For 9 crystals of space group R3m that contain oxygen, the table gives the density, mean nearest-neighbour distance and minimum direct gap that vdW-DF-C09 calculations in SIESTA yield. The formula alone fixes the mean atomic mass, so this column does not depend on the calculations.

| crystal | density (g/cm³) | mean atomic mass (u) | mean nearest-neighbour distance (Å) | minimum direct gap (eV) |
|---|---|---|---|---|
| CoCuSeO | 6.488 | 54.4 | 1.9869 | 0.363 |
| SrHfO2 | 6.812 | 74.5 | 2.1241 | 0.619 |
| SrZrO2 | 4.710 | 52.7 | 2.1397 | 0.700 |
| MgSn7O8 | 5.629 | 61.5 | 2.1986 | 1.102 |
| LiSbSeO | 5.369 | 55.9 | 2.4975 | 1.958 |
| LiSbSO | 4.551 | 44.2 | 2.4485 | 1.996 |
| BaTiO3 | 6.077 | 46.6 | 2.0746 | 2.481 |
| MgAlGaO4 | 4.180 | 26.4 | 1.9377 | 2.813 |
| NaCNO | 1.950 | 16.3 | 1.5200 | 4.611 |

As a rule, the minimum direct gap is smaller where the mean atomic mass is higher. MgSn7O8 runs against this tendency: its mean atomic mass is higher than that of CoCuSeO (61.5 u against 54.4 u), yet its minimum direct gap is larger (1.102 eV against 0.363 eV). Another exception comes from LiSbSeO and SrZrO2. The mean atomic mass of LiSbSeO is higher (55.9 u versus 52.7 u), yet LiSbSeO has a larger minimum direct gap than SrZrO2, with 1.958 eV compared with 0.700 eV. The minimum direct gap ranges from 0.363 eV for CoCuSeO to 4.611 eV for NaCNO.